For this table we calculated the minimum direct gaps of 20 crystals of three elements, using PBEsol as implemented in VASP. Structure relaxation was done in an earlier step, using PBE. The mean atomic mass is not a calculated result. It follows directly from the formula.

```
crystal                    minimum direct gap (eV)  mean atomic mass (u)
K2TiAs2 (Ibam)                                0.30                 55.18
ZnCd2Se3 (I-4m2)                              0.50                 87.85
InAu7O4 (C2/m)                                0.60                129.80
Zr3HfS8 (P-4m2)                               0.79                 59.05
Sc2Ge2Te5 (Cm)                                1.05                 97.02
ZnCd2S3 (P3m1)                                1.05                 64.40
Ag3PS4 (I-42m)                                1.09                 60.35
CdSn2O3 (C2/m)                                1.60                 66.30
SrSnO3 (cubic perovskite)                     1.69                 50.87
K2PtCl6 (Fm-3m)                               1.72                 54.00
ScIn3O6 (R3)                                  2.06                 48.54
MgSnO3 (R-3)                                  2.70                 38.20
ZrGeO4 (I4_1/a)                               3.80                 37.98
Rb2BrCl (P4/mmm)                              4.03                 71.57
ZrHfO4 (P2_1/m)                               4.27                 55.62
SiGeO4 (Cm)                                   4.29                 27.45
Hf2GeO6 (C2)                                  4.42                 58.40
Al3GaO6 (R3)                                  4.56                 24.67
K2WO4 (spinel)                                4.79                 46.58
CaMgF4 (Cmmm)                                 6.51                 23.40
```

Of all entries, K2TiAs2 has the smallest minimum direct gap and CaMgF4 the largest, at 0.30 eV and 6.51 eV respectively. Crystals with a larger minimum direct gap tend to have a lower mean atomic mass, though not in every case. The trend does not hold for Rb2BrCl and K2TiAs2. Rb2BrCl has a larger minimum direct gap than K2TiAs2 (4.03 eV and 0.30 eV). Its mean atomic mass of 71.57 u is still higher than the 55.18 u of K2TiAs2.